### Calculated c-axis Drude plasma energy and product of resistivity and mean free path of crystals that contain tin

For 13 crystals that contain tin, the c-axis Drude plasma energy and product of resistivity and mean free path were calculated with PBEsol using GPAW. The results are given below. The mean atomic mass is not a calculated result but follows from the formula.

| crystal | structure | c-axis Drude plasma energy (eV) | mean atomic mass (u) | resistivity × mean free path (×10⁻¹⁶ Ω m²) |
|---|---|---|---|---|
| SiSn | I-4m2 | 9.171 | 73.4 | 7.70 |
| Ag3Sn | P-3m1 | 7.712 | 110.6 | 9.52 |
| Cu2AgSn | P-6m2 | 7.554 | 88.4 | 8.80 |
| AuSn | NiAs type | 6.938 | 157.8 | 10.76 |
| Au2PdSn | P-6m2 | 6.413 | 154.8 | 10.28 |
| Au2Sn | I4/mmm | 6.028 | 170.9 | 11.78 |
| InAuPdSn | P3m1 | 5.669 | 134.2 | 9.40 |
| InNiAuSn | P3m1 | 5.085 | 122.3 | 9.12 |
| NiAuSnSb | P3m1 | 4.750 | 124.0 | 11.37 |
| CoNiSn2 | P4/mmm | 4.303 | 88.8 | 11.00 |
| NiAuPdSn | P3m1 | 4.208 | 120.2 | 12.14 |
| V2Sn | I4/mmm | 3.966 | 73.5 | 12.58 |
| BaCuSn3 | I4mm | 2.123 | 111.4 | 22.17 |

Crystals with a higher c-axis Drude plasma energy tend to have a smaller product of resistivity and mean free path. The tendency does not hold for AuSn and InNiAuSn. Although AuSn has the higher c-axis Drude plasma energy, 6.938 eV compared with 5.085 eV, its product of resistivity and mean free path of 10.76 ×10⁻¹⁶ Ω m² is larger than the 9.12 ×10⁻¹⁶ Ω m² of InNiAuSn. At 9.171 eV, the c-axis Drude plasma energy of SiSn is the highest in the set. That of BaCuSn3, 2.123 eV, is the lowest.